# Crystals that contain copper: Debye temperature, elastic constant C33, volume per atom and Young's modulus

The table below gives the calculated Debye temperature, elastic constant C33, volume per atom and Young's modulus of 10 crystals that contain copper, obtained with MACE-MPA-0 in MACE.

```
crystal              elastic Debye temperature (K)  C33 (GPa)  volume per atom (Å³)  Young's modulus (GPa)
ThCu2 (P6/mmm)                              219.56     131.69                  19.7                  85.84
CeCu2BiSe2O2 (P4mm)                         232.59      80.50                  17.8                  68.25
SrCuN (P6_3/mmc)                            346.18     137.79                  15.5                 102.50
CuPbO2 (P4/mmm)                             282.90     127.73                  14.2                  99.58
YGaCu2O4 (P-3m1)                            333.47     312.81                  13.8                  82.28
Cu7Mo6 (R-3m)                               402.16     390.28                  13.5                 214.33
NiCuIr (P3m1)                               378.15     368.69                  12.7                 252.29
CoNiCu3Pt (P3m1)                            344.12     282.74                  12.5                 169.71
Ni2CuRu (R3m)                               442.15     323.22                  12.1                 235.54
AlCuO2 (R3m)                                402.75     116.31                  11.6                  89.57
```

At the top end, ThCu2 reaches a volume per atom of 19.7 Å³, and at the bottom end AlCuO2 has 11.6 Å³. Crystals with a higher Debye temperature tend to have a smaller volume per atom.

The tendency does not hold for SrCuN against YGaCu2O4: the Debye temperature is higher for SrCuN (346.18 K against 333.47 K), whereas its volume per atom is larger (15.5 Å³ against 13.8 Å³). Of the crystals listed, 3 contain nickel. Their mean volume per atom is 12.4 Å³, compared with 15.2 Å³ for the rest.